## Calculated maximum atomic spin moment and formation energy for crystals that contain chromium

Calculated maximum atomic spin moment and formation energy for 10 crystals that contain chromium (PBEsol, the unnamed code).

| crystal | max. spin moment of an atom (μB) | formation energy (eV/atom) |
|---|---|---|
| NaCr2S4 (P2/m) | 2.405 | -0.81 |
| MnCrAs2 (Pmc2_1) | 1.890 | -0.26 |
| MnCrSb2 (Pnnm) | 2.893 | 0.07 |
| TiV2Cr2N5 (C2/m) | 1.651 | -1.06 |
| Na4Cr4As3P (Pmm2) | 2.057 | -0.22 |
| Cr2F5 (C2/c) | 2.923 | -2.40 |
| CrMoSb4 (P2/m) | 2.498 | 0.14 |
| MnCrP2 (Pnnm) | 0.759 | -0.57 |
| Cr3PO7 (R3m) | 2.311 | -1.91 |
| TaCrO4 (I4_1md) | 2.307 | -2.52 |

In this table the formation energy and the maximum atomic spin moment show no clear relation. Of all entries, CrMoSb4 shows the highest formation energy (0.14 eV/atom) and TaCrO4 the lowest (-2.52 eV/atom). Taking only the 3 crystals that contain manganese gives a mean formation energy of -0.25 eV/atom. All other entries give -1.25 eV/atom.